Scope: 8 crystals of two elements. Quantities: densities of states near the Fermi level. Method: LDA, run in SIESTA. The geometries used here come from an earlier relaxation with PBE. Mean atomic mass is derived from the formula, not from the calculations.

```
crystal,structure,mean atomic mass (u),DOS within 0.2 eV of the Fermi level (states/eV per atom)
PbC6,P6/mmm,39.9,0.23
CrO2,P4_2/mnm,28.0,0.26
AlCu3,Fm-3m,54.4,0.27
Al5Cu,P4/mmm,33.1,0.37
TiGe2,Fddd,64.4,0.37
NiBi2,C2/m,158.9,0.48
IrRu4,P-3m1,119.3,0.83
Ni2Au,C2/m,104.8,1.62
```

Of all entries, Ni2Au has the highest density of states near the Fermi level (1.62 states/eV per atom). The lowest belongs to PbC6 (0.23 states/eV per atom). As a rule, the mean atomic mass is higher for the crystals whose density of states near the Fermi level is higher. Ni2Au departs from the tendency relative to NiBi2: a higher density of states near the Fermi level (1.62 states/eV per atom against 0.48 states/eV per atom) with a lower mean atomic mass (104.8 u against 158.9 u).